Calculations with BLYP in VASP give the band gaps of the 8 crystals that contain silicon listed here. Structural relaxation was done beforehand with PBE, a different method from that of the calculations themselves. The mean atomic mass follows from the formula alone and does not come from the calculations.

```
crystal   structure  band gap (eV)  mean atomic mass (u)
SiO2       P4_12_12            5.5                    20
TiWSi2        P-6m2            0.0                    72
TaSi2        P6_222            0.0                    79
Si2Ge          C2/c            0.6                    43
Hf3Si3N8        P-6            2.3                    52
Si3Ge3N8        P-6            3.1                    30
Ti3Si3N8        P-6            1.9                    24
Zr3Si3N8        P-6            2.2                    34
```

The series Ti3Si3N8 1.9 eV, Zr3Si3N8 2.2 eV, Hf3Si3N8 2.3 eV differs only in one element, taken from successive rows of the same group. The band gap rises with each step. The mean atomic mass and the band gap broadly move in opposite directions: where the mean atomic mass is higher, the band gap is mostly smaller. Hf3Si3N8 and Ti3Si3N8 go against this tendency. The mean atomic mass of Hf3Si3N8 is higher (52 u against 24 u), while its band gap is larger: 2.3 eV against 1.9 eV.

Measured band gaps are usually larger than those obtained with BLYP.